Data brief: density and elastic constant C44 of crystals that contain magnesium

This brief covers 9 crystals that contain magnesium. For each, it gives density and elastic constant C44. The values come from PET-OMAD-S calculations run in UPET 0.3.1.

| crystal | structure | density (g/cm³) | C44 (GPa) |
|---|---|---|---|
| LiMgAs | half-Heusler | 3.029 | 35 |
| Mg2Ge | antifluorite | 3.132 | 35 |
| Mg3Zn3TeS5 | P3m1 | 3.450 | 17 |
| Mg4TlSb | R-3m | 4.564 | 27 |
| MgCd5Se3S3 | P3m1 | 4.883 | 13 |
| Mg2Hg2SeS3 | P3m1 | 5.241 | 12 |
| La6MgIn | P4/mmm | 6.466 | 14 |
| MgAuSn | half-Heusler | 8.567 | 36 |
| MgZnAu6 | P4/mmm | 16.039 | 31 |

There is no clear pattern between the density and the elastic constant C44 in this data. Of the crystals listed, 3 contain sulfur. On average, their elastic constant C44 is 14 GPa. For the others it is 30 GPa.